The following table contains band gaps for 7 crystals that contain gallium. The values were calculated with GPAW at the SCAN level. The calculations were performed on structures previously relaxed at the PBEsol level. The mean atomic mass given in the table is derived from the formula, not from the calculations.

| crystal | structure | band gap (eV) | mean atomic mass (u) |
|---|---|---|---|
| AlGa3P4 | Amm2 | 1.88 | 45.0 |
| AlGa2AsP2 | Imm2 | 1.78 | 50.5 |
| Al5GaAs6 | Pmm2 | 1.72 | 54.5 |
| AlGa2As3 | Cm | 1.01 | 65.2 |
| Nb3Cr3Ga2 | R32 | 0.00 | 71.8 |
| ZrTa2Ga9 | C2/m | 0.00 | 90.1 |
| BaLi2Ga2 | I4/mmm | 0.00 | 58.1 |

A mean band gap of 1.60 eV is found for the 4 crystals that contain aluminium, compared with 0.00 eV for the remainder. Crystals with a larger band gap tend to have a lower mean atomic mass. Against this trend, the mean atomic mass of AlGa2As3 (65.2 u) is higher than that of BaLi2Ga2 (58.1 u), even though the band gap of AlGa2As3 (1.01 eV) is larger than that of BaLi2Ga2 (0.00 eV).